Here are 6 point defects in crystals that contain silicon, each with its distance to the site's neighbours and change in volume per atom as calculated by MACE-MPA-0. The calculations were run in MACE 0.3.16.

```json
[
  {"crystal": "Si5C", "crystal structure": "P-6m2", "defect": "Al-doped, cell of 36 atoms", "mean distance to neighbours (Å)": 2.401, "change in volume (%)": 0.3},
  {"crystal": "CoNiSi4", "crystal structure": "R-3m", "defect": "Mn-doped, cell of 24 atoms", "mean distance to neighbours (Å)": 2.344, "change in volume (%)": 0.5},
  {"crystal": "Si3Ge", "crystal structure": "Pmm2", "defect": "5.56% Ga", "mean distance to neighbours (Å)": 2.396, "change in volume (%)": 0.9},
  {"crystal": "Si8Ge3Sn", "crystal structure": "Cm", "defect": "In-doped, cell of 24 atoms", "mean distance to neighbours (Å)": 2.592, "change in volume (%)": 2.6},
  {"crystal": "Si3As4", "crystal structure": "P31c", "defect": "Ga-doped, cell of 28 atoms", "mean distance to neighbours (Å)": 2.493, "change in volume (%)": 0.6},
  {"crystal": "Si7Ge", "crystal structure": "R-3m", "defect": "25% As, +0.8% biaxial strain in the (0001) plane", "mean distance to neighbours (Å)": 2.604, "change in volume (%)": 0.1}
]
```

No crystal here exceeds In-doped Si8Ge3Sn in change in volume per atom, which reaches 2.6 %, and none falls below Si7Ge with 25% As, at 0.1 %. The distance to the site's neighbours does not appear to follow the change in volume per atom in any clear way for this set of crystals.